### Effective hole mass and volume per atom in crystals of three elements

For 21 crystals of three elements, the effective hole mass and volume per atom given below were obtained from PBEsol+U calculations performed in VASP.

```
crystal                    hole mass (mₑ)  volume per atom (Å³)
ZnSiO3 (Imm2)                         1.0                  8.48
ZnSiAs2 (I-42d)                       0.2                 21.14
Na2MoO4 (spinel)                      6.4                 13.35
Ti3GeO8 (P2/m)                        1.8                 10.47
FeAsI (Pmn2_1)                        0.5                 18.98
Mg3Sn2O5 (I4/mmm)                     0.9                 13.82
Hf3GeO8 (P2/m)                        1.9                 11.66
LiCoO2 (R-3m)                         3.4                  7.83
MgZnO2 (P-6m2)                        1.1                 10.58
NaCrSe2 (R-3m)                        0.5                 20.76
Zn2TeSe (P3m1)                        0.3                 24.43
FePI (Pmn2_1)                         0.5                 17.49
Mg3Cd2O5 (I4/mmm)                     0.7                 11.17
ZnSiN2 (P3m1)                         0.7                 10.19
AlAuS2 (I-42d)                        0.4                 20.40
PbTiO3 (cubic perovskite)             0.4                 12.30
Zn5HgS6 (P3m1)                        0.6                 19.40
Zn5PbS6 (P3m1)                        0.6                 20.30
GeSn3O8 (P2/m)                        1.4                 11.56
Pb2SeS (P3m1)                         0.2                 33.11
CrIn6O12 (R-3)                        7.1                 11.95
```

The data show a tendency for the effective hole mass to be smaller in crystals whose volume per atom is larger. Na2MoO4 and ZnSiN2 run counter to this trend. The volume per atom is 13.35 Å³ for Na2MoO4 and 10.19 Å³ for ZnSiN2, whereas the effective hole mass is 6.4 mₑ and 0.7 mₑ, so that the effective hole mass of Na2MoO4 is larger despite its larger volume per atom. For the 11 crystals that contain oxygen, the effective hole mass averages 2.4 mₑ. The other crystals average 0.5 mₑ.